A table of sheets that contain lead and their energy above the bulk and band gap

For a first look at sheets that contain lead, the table shows the energy above the bulk and band gap of 13 of them, as calculated with PBE+D3(BJ) in Quantum ESPRESSO 7.5.

```
crystal              form  energy above the bulk (J/m²)  band gap (eV)
CdPbTe2          3 layers                          0.36           0.70
SnPbO2           3 layers                          0.50           0.94
PbI2             3 layers                          0.21           2.34
K2Pb3C3O9F2  single layer                          0.53           3.23
SnPb3I8          2 layers                          0.21           2.16
Tl2GePbTe2       2 layers                          0.40           0.00
SnPbBr6          2 layers                          0.19           1.66
CdPb3O4      single layer                          0.43           1.49
ZnPbTe2          3 layers                          0.35           0.65
SnPbI4           2 layers                          0.21           2.11
SnPb3O4          2 layers                          0.50           1.60
ZnPbSe2          2 layers                          0.35           0.92
CdPbI4       single layer                          0.21           2.28
```

Knowing the band gap of a crystal here does not tell you much about its energy above the bulk. Averaged over the 3 crystals that contain tellurium, the band gap is 0.45 eV. Over all the others, it is 1.87 eV. The band gap runs from 0.00 eV for Tl2GePbTe2 up to 3.23 eV for K2Pb3C3O9F2.